This table contains calculated effective electron mass, mean nearest-neighbour distance and effective hole mass for 10 crystals of two elements. Method: PBE+D3(BJ). Code: GPAW 26.7.0. The mean atomic mass is fixed by the formula and does not depend on the calculations.

| crystal | structure | mean atomic mass (u) | electron mass (mₑ) | mean nearest-neighbour distance (Å) | hole mass (mₑ) |
|---|---|---|---|---|---|
| MgCl2 | Ibam | 32 | 0.411 | 2.37 | 1.23 |
| VCl2 | C2/m | 41 | 1.686 | 2.45 | 2.47 |
| AuI | P4_2/ncm | 162 | 0.517 | 2.66 | 0.52 |
| CuI | P3m1 | 95 | 0.212 | 2.61 | 0.63 |
| P2Se3 | P2_1/c | 60 | 0.308 | 2.30 | 0.73 |
| PCl5 | P2_1/c | 35 | 1.427 | 2.08 | 3.49 |
| CuI | P4/nmm | 95 | 0.202 | 2.66 | 0.49 |
| BAs | zinc blende | 43 | 0.294 | 2.06 | 0.24 |
| InS | P6_3/mmc | 73 | 0.141 | 2.53 | 0.26 |
| SeS2 | C2 | 48 | 0.321 | 2.14 | 0.47 |

The effective hole mass ranges from 0.24 mₑ for BAs to 3.49 mₑ for PCl5. A larger effective hole mass mostly goes with a larger effective electron mass in these crystals. An exception is CuI (P3m1): its effective hole mass is larger than that of SeS2 (0.63 mₑ against 0.47 mₑ), yet its effective electron mass is smaller (0.212 mₑ against 0.321 mₑ). A further exception is P2Se3. Its effective hole mass of 0.73 mₑ is larger than the 0.52 mₑ of AuI, yet its effective electron mass of 0.308 mₑ is smaller than the 0.517 mₑ of AuI. For the 3 members that contain chlorine, the mean effective hole mass is 2.40 mₑ. For all other members it is 0.48 mₑ.